For this table we took 15 crystals of four elements and ran PBEsol calculations in VASP 6.6.1 to get their mean nearest-neighbour distance and net spin moment per atom. We did not compute the mean atomic mass. We just read it off the chemical formula.

| crystal | structure | mean nearest-neighbour distance (Å) | net moment per atom (μB) | mean atomic mass (u) |
|---|---|---|---|---|
| La2Zn2CoNi7 | P-6m2 | 2.497 | 0.128 | 73.2 |
| AlCoCu4Ag2 | Pmm2 | 2.560 | 0.192 | 69.5 |
| CaLu2FeO6 | R-3 | 1.985 | 0.200 | 54.2 |
| CoNi3PtGe | P3m1 | 2.385 | 0.275 | 83.8 |
| CrOsSb3As | Pm | 2.564 | 0.333 | 113.7 |
| K2FeAgF6 | Fm-3m | 2.196 | 0.499 | 35.6 |
| MnNi9PtRu | P4mm | 2.481 | 0.504 | 73.3 |
| Ba2MnCoO6 | P4/mmm | 2.073 | 0.548 | 48.5 |
| Mn3Al5CdCu3 | P4mm | 2.574 | 0.552 | 50.2 |
| LiFe2AgO6 | R32 | 1.903 | 0.568 | 32.2 |
| La2MnCoO6 | R-3 | 2.016 | 0.597 | 48.8 |
| MnFe3Co4P4 | Pm | 2.175 | 0.730 | 48.5 |
| FeNiAgPb | P4mm | 2.689 | 0.768 | 107.4 |
| Mn6ZnAgN2 | P4/mmm | 2.042 | 1.055 | 53.1 |
| Fe3CoNi7Pd | Pmm2 | 2.456 | 1.250 | 62.0 |

When we lined up mean nearest-neighbour distance against mean atomic mass, the crystals with a larger mean nearest-neighbour distance mostly had a higher mean atomic mass too, though not in every case. One exception was Mn3Al5CdCu3 against CoNi3PtGe. Mn3Al5CdCu3 had the larger mean nearest-neighbour distance (2.574 Å against 2.385 Å), yet its mean atomic mass was lower, 50.2 u against 83.8 u. The largest mean nearest-neighbour distance in the table belonged to FeNiAgPb (2.689 Å), and the smallest mean nearest-neighbour distance belonged to LiFe2AgO6 (1.903 Å).